### Computed elastic constant C33 and bulk modulus for crystals that contain niobium

This brief covers 20 crystals that contain niobium. Their elastic constant C33 and bulk modulus, as listed in the table, were calculated with PBE in the unnamed plane-wave code. Not all of the crystals considered here are necessarily obtainable, as calculations of this kind cannot show this. Some exist only as computed structures.

```
crystal,structure,C33 (GPa),bulk modulus (GPa)
ScNbC2,R-3m,417.76,225
NaNbO3,R-3,92.92,77
TaNbN2,P4/mmm,663.21,320
NbC,NiAs type,548.86,296
Nb5C2N3,R-3m,440.84,294
NbAs,WC type,327.23,159
NaNbO3,R3c,175.20,101
ScNbInC,P6_3mc,224.02,119
Ti6NbN7,R-3m,485.36,281
TaNbRu2,P4/mmm,324.40,234
NbMoN2,P3m1,711.82,327
KScNb2O6,P4/mmm,401.06,180
NbP,NiAs type,253.73,172
TiNb3C2N2,P-6m2,589.37,290
NbAlCo2,P4/mmm,289.71,193
NbSi2,P6_422,441.09,175
NbN,I4_1md,608.11,313
NbO2,rutile,346.12,235
Na2TaNbO6,P4/m,434.82,135
NaLi3Nb2Sb2O12,R3,244.07,127
```

The highest elastic constant C33 in the table belongs to NbMoN2 (711.82 GPa). The lowest belongs to NaNbO3 (R-3) (92.92 GPa). As a rule, though not without exception, the crystals with a higher elastic constant C33 also show a higher bulk modulus.

The tendency does not hold for NbSi2 compared with NbO2. Although the elastic constant C33 of NbSi2 is higher, 441.09 GPa as opposed to 346.12 GPa, its bulk modulus of 175 GPa is lower than the 235 GPa of NbO2. Nb5C2N3 (elastic constant C33 440.84 GPa, bulk modulus 294 GPa) and Na2TaNbO6 (elastic constant C33 434.82 GPa, bulk modulus 135 GPa) are nearly matched in the first property and distinct in the second.